# Calculated mean nearest-neighbour distance and formation energy of crystals that contain lead

The table lists the mean nearest-neighbour distance and formation energy of 13 crystals that contain lead, calculated with PBE+D3(BJ) in CP2K 2026.2. The mean atomic mass follows from the formula alone and does not come from the calculations.

```
crystal,structure,mean atomic mass (u),mean nearest-neighbour distance (Å),formation energy (eV/atom)
LiAlPbAs2,Pmmm,78.2,2.6334,0.020
Si5PbC6,P31m,35.0,1.9098,0.032
Li2GePbTe4,I-4,100.5,2.7192,-0.341
Ca2SnPbO6,C2/m,50.2,2.1416,-2.017
Cs2Pb2Br3Cl3,Fmmm,102.6,3.1161,-1.615
SnPbNCl,R3m,93.8,2.6573,-0.135
La5Pb3,P6_3/mcm,164.5,3.3187,-0.573
Sr2Ag2PbAs,P-6m2,112.2,2.9290,-0.500
GePb3C2,P3m1,119.7,2.3760,1.248
RbPbIBr2,P4/mmm,115.9,3.2322,-1.357
CdPbO2,P2_1/m,87.9,2.2254,-0.936
Sr3PbO,Pm-3m,97.2,2.8057,-1.523
Ag2Pb3,P-3m1,167.5,3.0281,0.150
```

The largest mean nearest-neighbour distance in the table belongs to La5Pb3, at 3.3187 Å, and the smallest mean nearest-neighbour distance to Si5PbC6, at 1.9098 Å. The mean nearest-neighbour distance mostly increases with the mean atomic mass, so a higher mean atomic mass usually means a larger mean nearest-neighbour distance. GePb3C2 and Sr3PbO run against this tendency. GePb3C2 has the higher mean atomic mass of the two (119.7 u against 97.2 u), yet its mean nearest-neighbour distance is smaller (2.3760 Å against 2.8057 Å).

Calculations such as these cannot show whether every crystal in the set can be made. Some are known only on paper.